This page collects calculated formation energy, lattice parameter a and lattice parameter b for 6 crystals of space group Cmm2 that contain gallium. The calculations used PBEsol as implemented in the unnamed code. The column for mean atomic mass is taken from the formula of each crystal rather than calculated.

```
crystal      formation energy (eV/atom)  a (Å)  b (Å)  mean atomic mass (u)
BaAl2Ga2                         -0.374  6.355  10.94                 66.15
AlGa3As2N2                       -0.248  7.118   7.18                 51.75
AlGa3Sb2As2                      -0.201  8.333   8.34                 78.69
Al2Ga2Sb3P                       -0.166  8.424   8.44                 73.71
GaIn3Sb2P2                       -0.107  8.558   8.64                 89.96
AlGa3Bi2As2                      -0.079  8.457   8.46                100.49
```

Crystals with a higher formation energy mostly have a larger lattice parameter a as well. Compare AlGa3Bi2As2 and GaIn3Sb2P2: the formation energy of AlGa3Bi2As2 is higher (-0.079 eV/atom against -0.107 eV/atom), while its lattice parameter a of 8.457 Å is smaller than the 8.558 Å of GaIn3Sb2P2. The mean lattice parameter a is 8.438 Å for the 3 crystals that contain antimony and 7.310 Å for all others.